**Calculated maximum shift of a host atom and defect formation energy of silicon vacancies in crystals that contain carbon**

The following table brings together 9 silicon vacancies in crystals that contain carbon, with maximum shift of a host atom and defect formation energy for each, as calculated with MACE-MPA-0 in the program MACE.

```json
[
  {"crystal": "Nb2WSi3C6", "crystal structure": "P3m1", "defect": "Si vacancy (site 1 of 3), cell of 47 atoms", "max. shift of a host atom (Å)": 0.2, "defect formation energy (eV)": 5.36},
  {"crystal": "SiC", "crystal structure": "C2/m", "defect": "Si vacancy (3-fold site), cell of 47 atoms", "max. shift of a host atom (Å)": 0.3, "defect formation energy (eV)": 1.46},
  {"crystal": "Si3C", "crystal structure": "R-3m", "defect": "Si vacancy (next to 4 Si), cell of 31 atoms", "max. shift of a host atom (Å)": 0.4, "defect formation energy (eV)": -0.80},
  {"crystal": "Si2Ge3C3", "crystal structure": "P3m1", "defect": "Si vacancy (site 2 of 2), cell of 31 atoms", "max. shift of a host atom (Å)": 0.4, "defect formation energy (eV)": -0.15},
  {"crystal": "NbSi2C3", "crystal structure": "P3m1", "defect": "Si vacancy (site 1 of 2), cell of 23 atoms", "max. shift of a host atom (Å)": 0.4, "defect formation energy (eV)": 5.80},
  {"crystal": "Ti2Si3C5", "crystal structure": "P3m1", "defect": "Si vacancy (site 1 of 3), cell of 29 atoms", "max. shift of a host atom (Å)": 0.5, "defect formation energy (eV)": 5.55},
  {"crystal": "TaSiC2", "crystal structure": "P3m1", "defect": "Si vacancy (site 3 of 3), cell of 35 atoms", "max. shift of a host atom (Å)": 0.5, "defect formation energy (eV)": 3.82},
  {"crystal": "Si4GeC", "crystal structure": "P3m1", "defect": "Si vacancy (site 3 of 4), cell of 23 atoms", "max. shift of a host atom (Å)": 0.5, "defect formation energy (eV)": 2.67},
  {"crystal": "Si7C", "crystal structure": "Amm2", "defect": "Si vacancy (site 2 of 5), cell of 31 atoms", "max. shift of a host atom (Å)": 1.7, "defect formation energy (eV)": 1.27}
]
```

Comparing the defect formation energy with the maximum shift of a host atom reveals no obvious pattern among these crystals. The defect energies assume neutral defects and atoms that are exchanged with the pure elements.